For each of 14 films that contain nitrogen, the file records the surface energy, ionisation energy and electron affinity as calculated with r2SCAN using the unnamed plane-wave code.

| crystal | crystal structure | film | surface energy (J/m²) | ionisation energy (eV) | electron affinity (eV) |
|---|---|---|---|---|---|
| Si2N2O(110) | Cmc2_1 | 4.7 Å | 1.99 | 6.988 | 3.02 |
| GaAlN2(100) | P-4m2 | 11.0 Å | 2.26 | 5.786 | 3.33 |
| Sc3In2N5(100) | C2/m | 18.4 Å | 2.61 | 5.179 | 5.16 |
| Al2PN(11-20) | P3m1 | 10.5 Å | 0.26 | 5.174 | 3.78 |
| GaIn5N6(10-10) | P31m | 5.2 Å | 1.63 | 5.133 | 4.65 |
| Mg2SbN3(100) | Cmc2_1 | 10.3 Å | 1.41 | 5.056 | 3.07 |
| Sc3Al2N5(100) | C2/m | 6.9 Å | 1.95 | 4.633 | 2.77 |
| Ca2PN3(001) | Cmce | 16.8 Å | 1.27 | 4.249 | 1.28 |
| Sc4AlN5(100) | I4/m | 3.5 Å | 1.79 | 3.984 | 2.18 |
| MgZn2N2(10-11) | P-3m1 | 10.2 Å | 1.10 | 3.784 | 3.24 |
| ScAlN2(110) | P4/mmm | 4.3 Å | 1.20 | 3.589 | 2.13 |
| Mg3N2(10-10) | P6_3/mmc | 6.0 Å | 1.37 | 3.411 | 2.67 |
| YSc2N3(110) | I4/mmm | 9.3 Å | 1.10 | 3.302 | 2.86 |
| Sr2NF(001) | Fd-3m | 13.2 Å | 0.54 | 2.525 | 1.33 |

The values of surface energy span from 0.26 J/m² (Al2PN(11-20)) up to 2.61 J/m² (Sc3In2N5(100)). In most cases, the entries with a higher surface energy are also those with a higher ionisation energy. One counter-example is Mg3N2(10-10), whose surface energy of 1.37 J/m² is higher than the 0.26 J/m² of Al2PN(11-20). Even so, its ionisation energy is lower, at 3.411 eV compared with 5.174 eV.